# Fluorine-doped crystals and their calculated maximum gap near the Fermi level and maximum atomic spin moment

Listed here are 6 fluorine-doped crystals with their maximum gap near the Fermi level and maximum atomic spin moment, calculated at the r2SCAN level using GPAW 26.7.0.

<table>
<tr><th>crystal</th><th>crystal structure</th><th>defect</th><th>max. gap near the Fermi level (eV)</th><th>max. spin moment of an atom (μB)</th></tr>
<tr><td>Si</td><td>diamond</td><td>F-doped, cell of 32 atoms</td><td>0.27</td><td>0.230</td></tr>
<tr><td>SiO2</td><td>P3_221</td><td>F-doped, cell of 27 atoms</td><td>2.67</td><td>0.300</td></tr>
<tr><td>Cs3TaO8</td><td>I-42m</td><td>F-doped, cell of 24 atoms</td><td>2.06</td><td>0.323</td></tr>
<tr><td>MgSiO3</td><td>R3c</td><td>F-doped, cell of 40 atoms</td><td>3.66</td><td>0.358</td></tr>
<tr><td>Zr3TiO8</td><td>I-42m</td><td>F-doped, cell of 24 atoms</td><td>3.40</td><td>0.410</td></tr>
<tr><td>Na2MoO4</td><td>spinel</td><td>F-doped, cell of 28 atoms</td><td>3.10</td><td>0.708</td></tr>
</table>

Where one crystal has a larger maximum gap near the Fermi level than another, its maximum atomic spin moment is in most cases larger too. Compared with F-doped Na2MoO4, F-doped MgSiO3 has a larger maximum gap near the Fermi level, 3.66 eV against 3.10 eV. Its maximum atomic spin moment, however, is smaller: 0.358 μB for F-doped MgSiO3 and 0.708 μB for F-doped Na2MoO4. The maximum gap near the Fermi level ranges from 0.27 eV for F-doped Si to 3.66 eV for F-doped MgSiO3.